## Formation energy, density and mean nearest-neighbour distance of crystals of space group P3m1

For 13 crystals of space group P3m1 we compute the formation energy, density and mean nearest-neighbour distance with r2SCAN+rVV10, using VASP, and collect the results in the table below.

```
crystal	formation energy (eV/atom)	density (g/cm³)	mean nearest-neighbour distance (Å)
Al2SbAs	-0.36	4.013	2.516
YScAlN3	-1.80	4.940	2.217
Ga3B3AsN5	-0.53	5.307	1.720
InGe2SbSe5	-0.33	5.812	2.709
ScAlInN3	-1.18	5.891	2.174
TaSn2Se4S2	-0.62	6.145	2.615
ZnGeSe	-0.03	6.215	2.648
HfPtS4	-1.19	6.619	2.462
NbPtSe2S2	-0.75	6.761	2.486
GaGe2BiTe5	-0.13	6.791	2.921
HfWSe4	-0.87	8.116	2.604
PtTeSe	-0.43	9.793	2.608
TaNb2MoC2	-0.51	9.878	2.170
```

Knowing the mean nearest-neighbour distance of a crystal in this table tells little about its density. The density spans a range from 4.013 g/cm³ for Al2SbAs to 9.878 g/cm³ for TaNb2MoC2.